# The mean nearest-neighbour distance and surface energy of films that contain nitrogen

Calculations with PET-OMAD-S in UPET 0.3.1 give the mean nearest-neighbour distance and surface energy for each of the 14 films that contain nitrogen in the table.

```
crystal          crystal structure    film  mean nearest-neighbour distance (Å)  surface energy (J/m²)
GaN(10-10)                wurtzite   5.6 Å                               1.8464                   1.58
Sc2AlIn3N6(010)               C2/m  14.4 Å                               2.1423                   1.87
HfTiN2(110)                 P4/mmm   6.6 Å                               2.1302                   1.35
Mg3PN(100)                    Pnma   8.9 Å                               2.1601                   1.12
Ga5P4N(100)                   Imm2   7.4 Å                               2.1628                   0.80
BN(10-10)                 wurtzite   4.4 Å                               1.4169                   0.19
YSc2InN4(100)                I-4m2   4.6 Å                               2.1698                   0.98
Zr2Hf3N5(010)                 Immm   6.8 Å                               2.2048                   1.41
GaAl3N4(11-20)                P3m1   4.7 Å                               1.8367                   2.28
Hf4NbC3N2(010)                Imm2   6.8 Å                               2.2057                   1.75
HfTi2N3(10-10)               P-3m1  10.7 Å                               2.0441                   2.91
Nb2CN(100)                    Imm2   7.5 Å                               2.1207                   2.82
TiMoN2(11-20)             P6_3/mmc   5.7 Å                               2.0008                   2.35
Ti2CN(010)                    Pmmn   8.5 Å                               2.0651                   1.69
```

No clear connection between the surface energy and the mean nearest-neighbour distance can be read from this table. With 2.91 J/m², the surface energy of HfTi2N3(10-10) is the highest in the table. The surface energy of BN(10-10), 0.19 J/m², is the lowest.